The table below lists the ionisation energy, electron affinity and minimum direct gap of 9 films that contain oxygen, all calculated with rSCAN in VASP. All structures were taken from an earlier relaxation with PBEsol.

| crystal | crystal structure | film | ionisation energy (eV) | electron affinity (eV) | minimum direct gap (eV) |
|---|---|---|---|---|---|
| GeO2(100) | P4_12_12 | 9.9 Å | 8.807 | 5.2 | 3.65 |
| SiO2(0001) | P3_221 | 10.9 Å | 8.752 | 4.4 | 4.36 |
| V2Cd2O7(110) | C2/m | 10.9 Å | 7.577 | 4.6 | 3.09 |
| HfO2(101) | P4_2/nmc | 11.7 Å | 7.166 | 2.4 | 4.88 |
| TaVO5(010) | P2_1/m | 7.4 Å | 6.979 | 5.1 | 2.02 |
| Li2HfO3(010) | C2/c | 8.9 Å | 5.847 | 2.1 | 3.75 |
| Bi2O3(010) | P2_1/c | 4.0 Å | 5.575 | 2.1 | 3.52 |
| Ba3In2O6(101) | I4/mmm | 12.3 Å | 4.655 | 3.3 | 1.66 |
| CsRbCu2O4(010) | Amm2 | 5.1 Å | 3.221 | 2.0 | 1.55 |

- Crystals with a larger electron affinity mostly show a higher ionisation energy too, although not every pair need follow this.
- One departure concerns TaVO5(010) and SiO2(0001). With 5.1 eV, TaVO5(010) has a larger electron affinity than SiO2(0001) with 4.4 eV, but its ionisation energy is lower: 6.979 eV compared with 8.752 eV.
- The tendency also fails for Ba3In2O6(101) compared with Li2HfO3(010). The electron affinity of Ba3In2O6(101) is larger (3.3 eV against 2.1 eV), and yet its ionisation energy is lower than that of Li2HfO3(010) (4.655 eV against 5.847 eV).
- The electron affinity is largest for GeO2(100) (5.2 eV) and smallest for CsRbCu2O4(010) (2.0 eV).